Here are the gap between filled and empty levels and substitution energy for 9 iron-doped crystals. All values were calculated with r2SCAN+rVV10, using the unnamed code.

\begin{tabular}{lrrrr}
\hline
crystal & crystal structure & defect & gap between filled and empty levels (eV) & substitution energy (eV) \\
\hline
SiSn6O8 & F-43m & Fe-doped, cell of 60 atoms & 0.00 & 4.65 \\
InP & zinc blende & Fe-doped, cell of 32 atoms & 0.56 & 1.35 \\
Zr2AuIrSn2 & R3m & Fe-doped, cell of 24 atoms & 0.00 & 2.33 \\
MgCrF6 & R-3 & Fe-doped, cell of 32 atoms & 0.00 & 3.09 \\
Ge & P6\_3/mmc & Fe-doped, cell of 48 atoms & 0.50 & 2.33 \\
Al3Ga4As5P2 & R3m & Fe-doped, cell of 42 atoms & 0.09 & 1.73 \\
InSe & R3m & Fe-doped, cell of 28 atoms & 0.00 & 4.16 \\
MoTe2 & P6\_3/mmc & Fe-doped, cell of 24 atoms & 0.17 & 1.80 \\
MoS2 & P6\_3/mmc & Fe-doped, +0.75\% biaxial strain in the (0001) plane, cell of 24 atoms & 0.10 & 3.25 \\
\hline
\end{tabular}

Crystals with a larger gap between filled and empty levels mostly have a lower substitution energy. Fe-doped Ge and Fe-doped Al3Ga4As5P2 go against this. The gap between filled and empty levels of Fe-doped Ge is larger (0.50 eV against 0.09 eV), but its substitution energy is higher than that of Fe-doped Al3Ga4As5P2 (2.33 eV against 1.73 eV). The same happens with Fe-doped MoS2 and Fe-doped Zr2AuIrSn2. Although Fe-doped MoS2 has a larger gap between filled and empty levels than Fe-doped Zr2AuIrSn2 (0.10 eV versus 0.00 eV), it has a substitution energy of 3.25 eV, which is higher than the 2.33 eV found for Fe-doped Zr2AuIrSn2. All defects here are neutral. Their energies refer to atoms exchanged with the pure elements.